For 10 point defects in crystals that contain selenium, the table gives the density of states near the Fermi level and maximum atomic spin moment as calculated with PBE. The calculations were run in CP2K. The calculations start from structures that were relaxed earlier with PBE+D3(BJ).

```
crystal,crystal structure,defect,DOS within 0.4 eV of the Fermi level (states/eV per atom),max. spin moment of an atom (μB)
TaNbTe2Se2,P-6m2,"V-doped, cell of 24 atoms",0.68,1.72
TaSe2,P6_3/mmc,"V-doped, cell of 24 atoms",0.58,1.60
NbVSe4,P-6m2,"Ge-doped, cell of 24 atoms",0.55,1.16
TaMoSe2S2,P-6m2,"Fe-doped, cell of 24 atoms",0.51,0.00
TaVSe4,P-6m2,"V-on-Ta antisite, −0.8% biaxial strain in the (0001) plane, cell of 24 atoms",0.50,1.39
VWSeS3,P3m1,"S-on-W antisite, cell of 24 atoms",0.45,0.92
VWSe2S2,P3m1,"Se-on-W antisite, cell of 24 atoms",0.44,0.98
TaSnSe4,P-3m1,"Cu interstitial, cell of 25 atoms",0.38,0.00
TiMoSeS3,P3m1,"Fe-doped, cell of 24 atoms",0.29,0.00
VWMo2Se8,P-6m2,"Se vacancy (site 2 of 4), cell of 35 atoms",0.20,0.34
```

In this table, a higher density of states near the Fermi level mostly goes along with a larger maximum atomic spin moment. This does not hold for Fe-doped TaMoSe2S2 and the Se-on-W antisite in VWSe2S2. Although Fe-doped TaMoSe2S2 has the higher density of states near the Fermi level of the two (0.51 states/eV per atom against 0.44 states/eV per atom), its maximum atomic spin moment is smaller, at 0.00 μB against 0.98 μB. Likewise, the Cu interstitial in TaSnSe4 has a higher density of states near the Fermi level than the Se vacancy in VWMo2Se8 (0.38 states/eV per atom and 0.20 states/eV per atom), while its maximum atomic spin moment is smaller than that of the Se vacancy in VWMo2Se8 (0.00 μB and 0.34 μB). If only the 3 crystals that contain molybdenum are considered, the mean maximum atomic spin moment is 0.11 μB. The remaining crystals give a mean of 1.11 μB.